This table summarizes calculated values of distance to the site's neighbours and change in volume per atom for 10 point defects in crystals that contain magnesium. Each value comes from PET-MAD-S 1.6, as implemented in UPET.

```
crystal,crystal structure,defect,mean distance to neighbours (Å),change in volume (%)
MgIn3,Cu3Au type,"Li-doped, cell of 32 atoms",3.2122,-0.7
Mg14SiSb,P-6m2,2.38% Li,3.1414,-0.4
Mg5Al3,C2,5% Cd,3.0327,-0.1
Mg3Sb2,P-3m1,"Ag-doped, cell of 30 atoms",2.9272,-0.7
MgAg,R-3m,6.25% Zn,2.9256,-1.4
CaMg2Sb2,P-3m1,16.7% Ge,2.8826,-2.3
MgCdSi2As4,I-4,"Sn-doped, cell of 40 atoms",2.6456,1.5
Mg6ZnO7,R-3m,4.76% Cl,2.5570,7.1
MgGa2O4,spinel,"In-doped, cell of 28 atoms",2.1407,2.8
MgZnO2,R3m,14.3% Al,1.7969,-1.4
```

Knowing the change in volume per atom of a crystal in this set says little about its distance to the site's neighbours. For the 3 entries that contain oxygen, the mean change in volume per atom comes to 2.8 %. The other entries average -0.6 %.